Calculated with r2SCAN+rVV10 in the unnamed code, the effective hole mass and density of 15 crystals of space group C2/m are summarized in the following table.

```
crystal     hole mass (mₑ)  density (g/cm³)
Sc6InN7                0.5             4.98
InS                    0.4             5.20
Mg4Cd3O7               1.2             5.90
Mg4Zn3O7               1.4             5.11
Sc6AlN7                0.4             4.29
Y6AlN7                 0.4             5.66
Sr2Sb2S3O2             0.5             4.68
Sc4InN5                0.5             5.24
SnBiSbTe4              0.2             6.83
HfPtS4                 1.0             6.63
Sr2SiN2Cl2             2.0             3.20
TiPtS4                 0.8             5.28
Ti3Pb2O8               0.6             6.43
Nb2O5                  1.9             4.53
Sc4GaN5                0.5             4.85
```

SnBiSbTe4 shows the highest density in the set, 6.83 g/cm³, and Sr2SiN2Cl2 the lowest, 3.20 g/cm³. The effective hole mass and the density do not appear to be related in any systematic way here. Separating the 6 crystals that contain nitrogen from the rest gives mean densities of 4.70 g/cm³ and 5.62 g/cm³, respectively.